Here are defect formation energy and maximum shift of a host atom for 13 point defects in crystals that contain oxygen. Every value was calculated with MACE-MPA-0, using MACE.

```
crystal    crystal structure                                                                      defect  defect formation energy (eV)  max. shift of a host atom (Å)
SiO2                  rutile                                            H interstitial, cell of 25 atoms                         1.716                           0.16
ZnO                      R3m                                            H interstitial, cell of 33 atoms                         0.840                           0.66
BaSrTiO4                I4mm                                         Ba-on-Sr antisite, cell of 35 atoms                         0.294                           0.08
Mg3ZnO4                 R-3m                                            H interstitial, cell of 33 atoms                         2.090                           0.28
ZrHf2TiO8              P-42m                                   O vacancy (4-fold site), cell of 23 atoms                         5.257                           0.12
MgO                   I4/mmm  Li interstitial, −1.2% biaxial strain in the (001) plane, cell of 33 atoms                         3.058                           0.26
LiNbO3                   R3c                                         Li-on-Nb antisite, cell of 40 atoms                        10.829                           0.44
MgZn4O5                   Cm                                  Zn vacancy (site 4 of 4), cell of 29 atoms                         4.538                           0.21
MgZn3O4                   Pm                                  Zn vacancy (site 1 of 3), cell of 31 atoms                         4.290                           0.33
MgZn5O6                 P3m1                                   O vacancy (site 1 of 6), cell of 35 atoms                         4.224                           0.31
ThHf2O6                P-31m                                                 O vacancy, cell of 26 atoms                         6.896                           0.12
SiGeO4                   I-4                                                 O vacancy, cell of 29 atoms                         4.388                           0.69
TiO2                  P6_222                                                 O vacancy, cell of 26 atoms                         5.577                           0.29
```

For these crystals, knowing the defect formation energy tells you little about the maximum shift of a host atom. The Li-on-Nb antisite in LiNbO3 has the highest defect formation energy here (10.829 eV), and the Ba-on-Sr antisite in BaSrTiO4 the lowest (0.294 eV).

Defect energies are for the neutral state, taking the pure elements as the source and sink of atoms.